For 8 crystals that contain nickel, the band gap and net spin moment per atom were calculated with HSE06 in the unnamed code and collected in the table below. Relaxed structures were taken from prior PBEsol calculations. The column of mean atomic mass was derived from the chemical formula alone and was not calculated.

| crystal | structure | band gap (eV) | net moment per atom (μB) | mean atomic mass (u) |
|---|---|---|---|---|
| V2NiO6 | P-1 | 2.78 | 0.22 | 29 |
| Ta2NiO6 | P-1 | 4.09 | 0.22 | 57 |
| NiPt2 | I4/mmm | 0.00 | 0.57 | 150 |
| CoNiPd4 | P4/nmm | 0.00 | 0.77 | 91 |
| MnNi | CsCl type | 0.00 | 2.50 | 57 |
| MnAlNiRh | Pmmm | 0.00 | 1.27 | 61 |
| NiP2O6 | P-1 | 5.07 | 0.22 | 24 |
| Nb2NiO6 | P-1 | 3.72 | 0.22 | 38 |

For the series V2NiO6 2.78 eV, Nb2NiO6 3.72 eV, Ta2NiO6 4.09 eV, where one element was replaced by the next heavier one in its group each time, the band gap rose throughout. In most pairs of crystals, the one with the larger net spin moment per atom had the smaller band gap. The 4 crystals that contain oxygen had a mean band gap of 3.92 eV, the others one of 0.00 eV.